# Volume per atom and formation energy in a set of crystals of space group Pm

We calculated the volume per atom and formation energy of 12 crystals of space group Pm with SevenNet-l3i5+D3(BJ), using SevenNet, and the results are collected in the table. The column for mean atomic mass is determined by the formula alone, not by the calculations.

| crystal | mean atomic mass (u) | volume per atom (Å³) | formation energy (eV/atom) |
|---|---|---|---|
| NaLiH2S2 | 16.01 | 16.2 | -0.7958 |
| WMo3Te2SeS5 | 80.51 | 19.2 | -0.7342 |
| Mo4TeSe6S | 84.77 | 20.2 | -0.6663 |
| Ga4Se3S | 68.48 | 23.8 | -0.6016 |
| ZnHg5S6 | 105.06 | 24.8 | -0.3128 |
| MgZn3O4 | 35.56 | 12.1 | -1.7673 |
| KNaH2O2 | 16.02 | 13.3 | -1.3572 |
| GeSn2N4 | 52.30 | 15.1 | 0.0885 |
| Si2GeN4 | 26.40 | 11.1 | -0.8780 |
| MgZn3S4 | 43.59 | 20.2 | -1.0239 |
| ScTaS6 | 52.28 | 18.8 | -1.1338 |
| SnPb3O4 | 100.54 | 18.9 | -1.2085 |

The largest volume per atom in the table belongs to ZnHg5S6, at 24.8 Å³, and the smallest to Si2GeN4, at 11.1 Å³. There is a tendency here: where the volume per atom is larger, the mean atomic mass is mostly higher as well. One exception is NaLiH2S2 compared with MgZn3O4. Although the volume per atom of NaLiH2S2 is larger, at 16.2 Å³ against 12.1 Å³, its mean atomic mass of 16.01 u is lower than the 35.56 u of MgZn3O4. Averaged over the 7 crystals that contain sulfur, the volume per atom comes to 20.5 Å³. For the remaining crystals the mean is 14.1 Å³. With volumes per atom of 18.8 Å³ and 18.9 Å³, ScTaS6 and SnPb3O4 are nearly level, whereas their mean atomic masses of 52.28 u and 100.54 u are not.